**Minimum direct gap and effective hole mass of crystals that contain scandium**

Below you'll find minimum direct gap and effective hole mass of 10 crystals that contain scandium, as calculated with r2SCAN+rVV10 in VASP 6.6.1. For the structures themselves, a prior relaxation with r2SCAN was used. The column for mean atomic mass doesn't depend on the calculations at all, only on the formula.

\begin{tabular}{lrrrr}
\hline
crystal & structure & mean atomic mass (u) & minimum direct gap (eV) & hole mass (mₑ) \\
\hline
ScInN2 & P3m1 & 46.9 & 1.14 & 0.6 \\
ScAl2In2N5 & I-4m2 & 39.9 & 1.53 & 0.9 \\
Sc5Al3N8 & R-3m & 26.1 & 1.94 & 0.4 \\
ScInN2 & Pmmn & 46.9 & 2.39 & 0.6 \\
Sc5Al3N8 & P-6m2 & 26.1 & 2.40 & 0.4 \\
La2ScAlO6 & P4/mmm & 44.6 & 3.39 & 0.8 \\
ScInO3 & R32 & 41.6 & 3.71 & 1.4 \\
LaScAl2O6 & P-3m1 & 33.4 & 4.22 & 1.7 \\
La2ScAlO6 & C2/m & 44.6 & 4.55 & 1.5 \\
ScTaSiGeO8 & I-4m2 & 37.9 & 4.59 & 3.2 \\
\hline
\end{tabular}

By and large, the minimum direct gap is larger for crystals whose effective hole mass is larger. An exception shows up with ScAl2In2N5, whose effective hole mass of 0.9 mₑ is larger than that of Sc5Al3N8 (P-6m2) (0.4 mₑ). Its minimum direct gap, 1.53 eV, is nonetheless smaller than the 2.40 eV of Sc5Al3N8 (P-6m2). There is also a mismatch between ScInN2 (P3m1) and Sc5Al3N8 (R-3m). With 0.6 mₑ, ScInN2 (P3m1) has a larger effective hole mass than Sc5Al3N8 (R-3m) at 0.4 mₑ, and still the minimum direct gap of ScInN2 (P3m1), 1.14 eV, is smaller than the 1.94 eV found for Sc5Al3N8 (R-3m). For the 5 entries that contain oxygen, the mean effective hole mass comes to 1.7 mₑ. The remaining crystals average 0.6 mₑ.